Entries: 9 films with (001) faces. Columns: ionisation energy and minimum direct gap, as calculated with PBEsol+D3(BJ) in GPAW. These calculations use structures previously relaxed with PBE.

```
crystal         crystal structure                    film  ionisation energy (eV)  minimum direct gap (eV)
KNaTe(001)                   Pnma                  18.7 Å                    3.59                    1.807
CaO(001)                rock salt                  19.4 Å                    4.14                    3.065
Mg2ZnSnO4(001)                  –  9 Å, Sn at the surface                    4.62                    2.401
MgZnO2(001)                     –  9 Å, Zn at the surface                    4.67                    2.570
Sn(001)                   diamond        10.0 Å, H-capped                    4.87                    0.400
MgO(001)                rock salt                   8.5 Å                    5.31                    3.574
SnSe2(001)                  Fd-3m                  11.1 Å                    5.50                    0.211
MgSiO3(001)                  C2/c                   5.0 Å                    5.76                    3.156
CsI3(001)                    Pnma                  15.7 Å                    6.08                    1.918
```

The ionisation energy ranges from 3.59 eV for KNaTe(001) to 6.08 eV for CsI3(001). No clear link between the minimum direct gap and the ionisation energy is visible here.